Using PBE as implemented in VASP 6.6.1, we computed the degree of spin polarisation near the Fermi level and maximum atomic spin moment of 9 crystals that contain copper. The table below summarizes these values. All structures had previously been relaxed with PBEsol, a different method from the one used for the properties. The mean atomic mass listed here is fixed by the formula and is therefore not an outcome of the calculations.

```
crystal             degree of spin polarisation (%)  max. spin moment of an atom (μB)  mean atomic mass (u)
In2FeCu4Mo (R-3m)                              24.2                             2.831                  79.5
TiVCu3Pb3 (P4mm)                               38.0                             2.007                 113.9
Ni2Cu2Ru (I4/mmm)                              44.8                             0.508                  69.1
CoCu4 (C2/m)                                   52.5                             1.371                  62.6
Ni2Cu2Rh (I4/mmm)                              52.7                             0.516                  69.5
CoNiCu2 (Cm)                                   61.8                             1.596                  61.2
Co3NiCu3Ag (P-6m2)                             62.9                             1.635                  66.8
CoNiCu (C2/m)                                  64.9                             1.646                  60.4
Na2CuO2 (I4/mmm)                               97.1                             0.366                  28.3
```

In general, the mean atomic mass is lower where the degree of spin polarisation near the Fermi level is higher, although the trend is not strict. Compare TiVCu3Pb3 with In2FeCu4Mo. The degree of spin polarisation near the Fermi level is higher for TiVCu3Pb3 (38.0 % against 24.2 %), but the mean atomic mass of TiVCu3Pb3 is higher (113.9 u against 79.5 u).